Calculated minimum direct gap and lattice parameter a of crystals of space group I4/mcm that contain oxygen

The table below lists the minimum direct gap and lattice parameter a of 8 crystals of space group I4/mcm that contain oxygen, calculated with HSE06 in VASP. The mean atomic mass is not a result of the calculations but follows directly from the formula.

\begin{tabular}{lrrr}
\hline
crystal & minimum direct gap (eV) & a (Å) & mean atomic mass (u) \\
\hline
ZrZnO3 & 2.09 & 5.610 & 40.92 \\
CdTiO3 & 3.30 & 5.374 & 41.65 \\
SrZrO3 & 5.30 & 5.769 & 45.37 \\
TiZnO3 & 3.14 & 5.308 & 32.25 \\
ZnSnO3 & 2.23 & 5.526 & 46.42 \\
CaTiO3 & 3.84 & 5.362 & 27.19 \\
SrHfO3 & 5.70 & 5.731 & 62.82 \\
SrTiO3 & 3.36 & 5.510 & 36.70 \\
\hline
\end{tabular}

On the whole, the mean atomic mass follows the lattice parameter a, with a larger lattice parameter a usually accompanied by a higher mean atomic mass. For ZrZnO3 and CdTiO3, the tendency is reversed. Although ZrZnO3 has the larger lattice parameter a (5.610 Å against 5.374 Å), its mean atomic mass of 40.92 u is lower than that of CdTiO3, 41.65 u.

Split by whether they contain titanium, the crystals give mean values of lattice parameter a of 5.388 Å for the 4 that do and 5.659 Å for those that do not. Among these crystals, the largest lattice parameter a belongs to SrZrO3, at 5.769 Å, and the smallest to TiZnO3, at 5.308 Å. Replacing one element by the next heavier member of its group does not move the lattice parameter a consistently one way: SrTiO3 5.510 Å, SrZrO3 5.769 Å, SrHfO3 5.731 Å.